### Crystals that contain arsenic compared by minimum direct gaps

We calculated the minimum direct gaps for 15 crystals that contain arsenic, using LDA in Quantum ESPRESSO, and collected the results in the table that follows. Keep in mind that the mean atomic mass is fixed by the formula and isn't calculated.

```
crystal    structure  mean atomic mass (u)  minimum direct gap (eV)
CaCd2As2       P-3m1                 82.95                     0.25
AlIn2As3       I-4m2                 80.23                     0.27
AlIn2As2P         Cm                 72.91                     0.64
Al6Sb5As        P3m1                 70.47                     0.37
GaBSbAs          R3m                 69.30                     0.80
Al4Sb3As        P3m1                 68.52                     0.28
Ga5As4P          I-4                 67.93                     0.73
GaAlAs2         P3m1                 61.64                     0.72
Ga4AsP3        P-4m2                 55.84                     1.34
Al4SbAs2P        R3m                 51.31                     0.70
Al5As4P          I-4                 46.56                     1.77
BAs            P-6m2                 42.87                     0.60
Al5As3P2         R3m                 42.16                     2.12
CdAs2O6        P-31m                 39.81                     2.50
NaLi2As      Heusler                 27.95                     1.81
```

Of all the crystals here, the minimum direct gap is largest for CdAs2O6 (2.50 eV) and smallest for CaCd2As2 (0.25 eV). Looking across the table, a higher mean atomic mass tends to come with a smaller minimum direct gap. An exception is GaBSbAs: its mean atomic mass is higher than that of BAs (69.30 u against 42.87 u), yet its minimum direct gap is larger (0.80 eV against 0.60 eV). For BAs and Al5As3P2 the mean atomic mass barely differs (42.87 u, 42.16 u), whereas the minimum direct gap clearly does (0.60 eV, 2.12 eV).